Table of mean nearest-neighbour distances for crystals that contain chromium

With MACE-MPA-0 in MACE, we calculate the mean nearest-neighbour distances of 8 crystals that contain chromium and list them below. The formula fixes the mean atomic mass, so no calculation enters it.

```
crystal              mean nearest-neighbour distance (Å)  mean atomic mass (u)
CrWMo2B16 (P-1)                                   1.8703                    30
CrFe2B3 (Amm2)                                    1.9446                    33
Ba2CrReO6 (Fm-3m)                                 2.1814                    61
Cr2AsP (Pmn2_1)                                   2.3687                    52
Cr6CoCu (P-6m2)                                   2.4211                    54
CrSi2 (I4/mmm)                                    2.4768                    36
Cr2Mo (cubic Laves)                               2.5448                    67
Sr2CrFeSe6 (Fm-3m)                                2.6693                    76
```

The mean nearest-neighbour distance is largest for Sr2CrFeSe6 and smallest for CrWMo2B16: 2.6693 Å against 1.8703 Å. The mean atomic mass and the mean nearest-neighbour distance mostly go up together in this table. The tendency fails for Ba2CrReO6 against CrSi2: the mean atomic mass of Ba2CrReO6 is higher (61 u versus 36 u), and still its mean nearest-neighbour distance is smaller (2.1814 Å versus 2.4768 Å).